**Calculated density of states near the Fermi level, distance to the site's neighbours and change in volume per atom of point defects in crystals that contain arsenic**

In this experiment the density of states near the Fermi level, distance to the site's neighbours and change in volume per atom of 11 point defects in crystals that contain arsenic were computed with LDA, and VASP was used for all runs. The table collects the results.

```json
[
  {"crystal": "Ga4AsN3", "crystal structure": "P3m1", "defect": "Ge-doped, cell of 32 atoms", "DOS within 0.4 eV of the Fermi level (states/eV per atom)": 0.10, "mean distance to neighbours (Å)": 2.329, "change in volume (%)": -0.63},
  {"crystal": "GaIn5As3N3", "crystal structure": "P31m", "defect": "6.67% Ge", "DOS within 0.4 eV of the Fermi level (states/eV per atom)": 0.21, "mean distance to neighbours (Å)": 2.467, "change in volume (%)": -0.27},
  {"crystal": "Ga3SbAsP", "crystal structure": "P3m1", "defect": "Zn-doped, cell of 24 atoms", "DOS within 0.4 eV of the Fermi level (states/eV per atom)": 0.09, "mean distance to neighbours (Å)": 2.480, "change in volume (%)": -0.97},
  {"crystal": "Ga2InSbAs2", "crystal structure": "P3m1", "defect": "Zn-doped, cell of 24 atoms", "DOS within 0.4 eV of the Fermi level (states/eV per atom)": 0.12, "mean distance to neighbours (Å)": 2.506, "change in volume (%)": -0.74},
  {"crystal": "TaNbAsP", "crystal structure": "Imm2", "defect": "20% Ti", "DOS within 0.4 eV of the Fermi level (states/eV per atom)": 0.29, "mean distance to neighbours (Å)": 2.518, "change in volume (%)": -0.41},
  {"crystal": "In3As2N", "crystal structure": "P3m1", "defect": "12.5% Ge", "DOS within 0.4 eV of the Fermi level (states/eV per atom)": 0.18, "mean distance to neighbours (Å)": 2.548, "change in volume (%)": -0.39},
  {"crystal": "Sc2ZrAs2Se2", "crystal structure": "Pmmm", "defect": "S-doped, cell of 28 atoms", "DOS within 0.4 eV of the Fermi level (states/eV per atom)": 0.36, "mean distance to neighbours (Å)": 2.576, "change in volume (%)": -0.74},
  {"crystal": "Hf2Ru2AsP", "crystal structure": "P-6", "defect": "Si-doped, cell of 36 atoms", "DOS within 0.4 eV of the Fermi level (states/eV per atom)": 0.47, "mean distance to neighbours (Å)": 2.621, "change in volume (%)": -0.20},
  {"crystal": "GaInSbAs", "crystal structure": "R3m", "defect": "Se-doped, cell of 28 atoms", "DOS within 0.4 eV of the Fermi level (states/eV per atom)": 0.15, "mean distance to neighbours (Å)": 2.690, "change in volume (%)": 1.36},
  {"crystal": "Zr4As5P3", "crystal structure": "Pm", "defect": "10% Sb", "DOS within 0.4 eV of the Fermi level (states/eV per atom)": 0.19, "mean distance to neighbours (Å)": 2.777, "change in volume (%)": 1.89},
  {"crystal": "Al2In2Sb3As", "crystal structure": "R3m", "defect": "Pb-doped, cell of 32 atoms", "DOS within 0.4 eV of the Fermi level (states/eV per atom)": 0.12, "mean distance to neighbours (Å)": 2.870, "change in volume (%)": 1.11}
]
```

In most pairs of crystals, the one with the larger change in volume per atom also has the larger distance to the site's neighbours. Compare GaIn5As3N3 with 6.67% Ge with S-doped Sc2ZrAs2Se2: although GaIn5As3N3 with 6.67% Ge has the larger change in volume per atom, -0.27 % as opposed to -0.74 %, its distance to the site's neighbours (2.467 Å) is smaller than that of S-doped Sc2ZrAs2Se2 (2.576 Å). Of all crystals in the table, Zr4As5P3 with 10% Sb has the largest change in volume per atom, at 1.89 %, and Zn-doped Ga3SbAsP the smallest, at -0.97 %.